The following table gathers calculated formation energy and transverse speed of sound for 14 crystals of space group P-1. The calculations were performed in SevenNet at the SevenNet-0 level.

```
crystal,formation energy (eV/atom),transverse speed of sound (km/s)
Sr4Hf3NbO12,-3.2481,3.09
YNbO4,-3.0904,2.52
Na4Ta3SbO12,-2.4215,3.68
HfSiGePbO8,-2.0444,3.43
Na3Y3Se2S4,-1.8099,2.51
HfTiTaNbO8,-2.9262,3.01
HfSi2GeO8,-2.5226,4.55
Hf2SiGeO8,-2.7678,3.73
Sr5Sb2PO12,-2.2180,3.04
ZnGe2O5,-1.5908,3.03
Ta4S5O5,-1.6626,1.73
SrAs2H4O8,-1.5011,2.39
VCrB2,-0.7500,4.12
ZrHfSn2O8,-2.5486,3.47
```

The transverse speed of sound does not appear to follow the formation energy in any consistent way here. No crystal in the table exceeds HfSi2GeO8 in transverse speed of sound (4.55 km/s), and none falls below Ta4S5O5 (1.73 km/s). Those crystals that contain silicon, 3 in number, average 3.90 km/s in transverse speed of sound, whereas the rest average 2.96 km/s.